## Crystals that contain gallium compared by band gaps

I calculated the band gaps for 16 crystals that contain gallium with PBEsol+D3, using PySCF 2.15.1, and put the results in the table below. The structures themselves come from an earlier relaxation with PBEsol, not with the method used here. Mean atomic mass is just worked out from the formula, so it isn't a computed result like the other columns.

\begin{tabular}{lrrr}
\hline
crystal & structure & band gap (eV) & mean atomic mass (u) \\
\hline
GaIn3Sb4 & P-43m & 0.000 & 113 \\
GaInSb2 & P-4m2 & 0.000 & 107 \\
Ga3InSb4 & P-43m & 0.000 & 101 \\
Ga4SbAs3 & Pmm2 & 0.000 & 78 \\
GaAlAs2 & P-4m2 & 0.964 & 62 \\
GaAlAs2 & Pmn2\_1 & 1.104 & 62 \\
Al2Ga2As3P & Pm & 1.233 & 56 \\
Al2GaAs2P & P3m1 & 1.247 & 51 \\
AlGaAsP & Pm & 1.184 & 51 \\
Al2Ga2AsP3 & Pm & 1.233 & 45 \\
GaN & wurtzite & 1.816 & 42 \\
GaN & rock salt & 0.372 & 42 \\
ZnGa4CdO8 & F-43m & 1.889 & 42 \\
GaAlP2 & Pmn2\_1 & 1.457 & 40 \\
GaAlP2 & P3m1 & 1.397 & 40 \\
GaAlN2 & P-4m2 & 2.794 & 31 \\
\hline
\end{tabular}

Averaged over the 4 crystals that contain antimony, the band gap is 0.000 eV, compared with 1.391 eV for the others. Going up in mean atomic mass, the band gap mostly goes down: a higher mean atomic mass tends to come with a smaller band gap. A case that breaks the pattern is Al2Ga2As3P. Its mean atomic mass is higher than that of GaN (rock salt) (56 u vs. 42 u), and still its band gap is larger, 1.233 eV against 0.372 eV for GaN (rock salt). ZnGa4CdO8 and GaAlP2 (P3m1) are another exception: ZnGa4CdO8 has the higher mean atomic mass (42 u against 40 u), but its band gap is larger (1.889 eV against 1.397 eV).

Whether each of these crystals can actually be made isn't something these calculations reveal, and some of them exist only on paper.